## Table of minimum direct gaps across crystals of space group P4/mmm

This memo covers 15 crystals of space group P4/mmm. Their minimum direct gaps come from WC calculations run in SIESTA and are given in the table that follows. Keep in mind that the geometries come from an earlier relaxation with PBEsol. Unlike the other columns, the mean atomic mass needs no calculation, since the formula alone determines it.

| crystal | mean atomic mass (u) | minimum direct gap (eV) |
|---|---|---|
| Mg6SbPN2 | 33 | 1.298 |
| SrZrAl2O6 | 33 | 2.295 |
| Ca2TiSnO6 | 34 | 2.475 |
| SrSc2ZrO6 | 36 | 1.380 |
| K2NbSbO6 | 39 | 1.065 |
| Ba2TiSnO6 | 54 | 2.071 |
| Sr2ZrHfO6 | 54 | 3.478 |
| SrCaHf2O6 | 58 | 3.928 |
| Ba2HfTiO6 | 60 | 2.379 |
| BaZr2PbO6 | 62 | 3.400 |
| SrHf2SnO6 | 66 | 2.992 |
| Cs2GeSnCl6 | 67 | 0.222 |
| TiSnPb2O6 | 68 | 1.805 |
| SrHf2PbO6 | 75 | 3.211 |
| Cs2CdPbCl6 | 80 | 2.340 |

The largest minimum direct gap in the table belongs to SrCaHf2O6, and the smallest minimum direct gap belongs to Cs2GeSnCl6. Comparing the mean atomic mass column with the minimum direct gap column, we find no clear pattern between the two.

Although the mean atomic mass of Cs2GeSnCl6 (67 u) almost matches that of TiSnPb2O6 (68 u), the minimum direct gap does not: 0.222 eV against 1.805 eV. Splitting the table by whether the crystals contain hafnium gives a mean minimum direct gap of 3.198 eV for those 5 crystals and 1.835 eV for the rest.